# Table of density and mean nearest-neighbour distance: crystals that contain antimony

Calculated with r2SCAN in VASP: density and mean nearest-neighbour distance of 9 crystals that contain antimony. Mean atomic masses come from the formulas, not from the calculations. Such calculations leave open whether all of these crystals can be made. Some of them exist only on paper.

```
crystal          structure  density (g/cm³)  mean atomic mass (u)  mean nearest-neighbour distance (Å)
Al4SbPN2                Pm              3.7                 36.08                                 2.06
Al4Sb2AsP               Cm              3.7                 57.17                                 2.47
Ga5Sb4As                Cm              5.5                 91.06                                 2.58
Al2GaIn2Sb3As2          Pm              5.0                 86.85                                 2.60
Mg2Cu2SnSb           P-4m2              5.9                 69.36                                 2.67
Rh3Sb           Cu3Au type             11.8                107.62                                 2.78
Cs2AuSbCl6           Fm-3m              4.3                 79.72                                 2.88
In3Au12Sb             Fmm2             15.7                176.87                                 2.90
YbIn2Sb2             P-3m1              6.9                129.24                                 3.00
```

Crystals with a higher mean atomic mass mostly have a larger mean nearest-neighbour distance as well. Against the trend, Ga5Sb4As has a higher mean atomic mass than Mg2Cu2SnSb, 91.06 u against 69.36 u, and a mean nearest-neighbour distance that is smaller, 2.58 Å against 2.67 Å.